Computed density of states near the Fermi level, band gap, surface energy and mean nearest-neighbour distance for films that contain sulfur

So we have 9 films that contain sulfur. For each, the table shows the density of states near the Fermi level, band gap, surface energy and mean nearest-neighbour distance, calculated with PBEsol. The code was Quantum ESPRESSO 7.5.

| crystal | crystal structure | film | DOS within 0.2 eV of the Fermi level (states/eV per atom) | band gap (eV) | surface energy (J/m²) | mean nearest-neighbour distance (Å) |
|---|---|---|---|---|---|---|
| Pd4S(100) | P-42_1c | 5.1 Å | 1.0 | 0.000 | 1.229 | 2.272 |
| TiS(10-10) | NiAs type | 5.6 Å | 0.7 | 0.000 | 1.171 | 2.387 |
| V3S4(0001) | P6_3/m | 4.8 Å | 0.8 | 0.000 | 1.128 | 2.242 |
| PtTeS(11-20) | P3m1 | 9.6 Å | 0.4 | 0.000 | 1.025 | 2.433 |
| YS(001) | rock salt | 13.6 Å | 0.4 | 0.000 | 0.676 | 2.681 |
| PdS(11-20) | NiAs type | 7.2 Å | 0.6 | 0.000 | 0.621 | 2.406 |
| CuS2(001) | Pa-3 | 8.6 Å | 0.6 | 0.000 | 0.338 | 2.146 |
| CdSnS2(110) | P4/mmm | 11.1 Å | 0.2 | 0.000 | 0.271 | 2.649 |
| ZnCoSO(11-20) | P3m1 | 5.2 Å | 0.5 | 0.000 | 0.196 | 1.973 |

Which crystal has the highest surface energy? That's Pd4S(100), at 1.229 J/m². The lowest belongs to ZnCoSO(11-20), at 0.196 J/m². Put the density of states near the Fermi level next to the surface energy. Mostly, when one goes up, so does the other. The trend isn't perfect. Compare CuS2(001) with PtTeS(11-20). Density of states near the Fermi level: 0.6 states/eV per atom and 0.4 states/eV per atom. Surface energy: 0.338 J/m² and 1.025 J/m². So CuS2(001) has the higher density of states near the Fermi level, but its surface energy is lower.